### Films that contain ruthenium: density of states near the Fermi level, surface energy and work function

Each of the 12 films that contain ruthenium in the table was calculated with PBE in SIESTA, and the columns give the density of states near the Fermi level, surface energy and work function that came out.

```
crystal          crystal structure    film  DOS within 0.2 eV of the Fermi level (states/eV per atom)  surface energy (J/m²)  work function (eV)
NiRuSi4(101)                P4/mmm   6.4 Å                                                      0.398                   1.17                4.96
AlRu(110)                CsCl type  10.5 Å                                                      0.987                   2.36                4.58
PdRuSi4(11-20)                R-3m   6.1 Å                                                      0.445                   1.23                4.52
NiPtRu2(010)                  C2/m   8.1 Å                                                      1.760                   2.61                4.42
NiIrRu2Ge2(001)              P-4m2   6.2 Å                                                      1.429                   1.42                4.37
Al4CoRu(11-20)                R-3m   6.1 Å                                                      0.520                   1.54                4.15
NbAl2Ru3(10-10)              P-3m1  15.0 Å                                                      0.564                   2.63                4.14
TiTaCoRu(110)                 P4mm   6.5 Å                                                      0.789                   2.31                4.14
ZnRuB4(110)                   Pmm2   9.8 Å                                                      0.252                   1.28                4.10
LiGa2Ru(110)               Heusler   8.6 Å                                                      0.397                   1.02                4.00
ScRu(110)                CsCl type  18.2 Å                                                      0.972                   1.95                3.68
YRuBi(110)            half-Heusler  11.8 Å                                                      1.204                   0.96                3.14
```

Among these crystals, YRuBi(110) has the smallest work function, 3.14 eV, while NiRuSi4(101) has the largest work function, 4.96 eV. Knowing the surface energy of a crystal in this table tells you little about its work function. For the 3 crystals that contain nickel, the work function averages 4.58 eV, compared with 4.05 eV for all the others.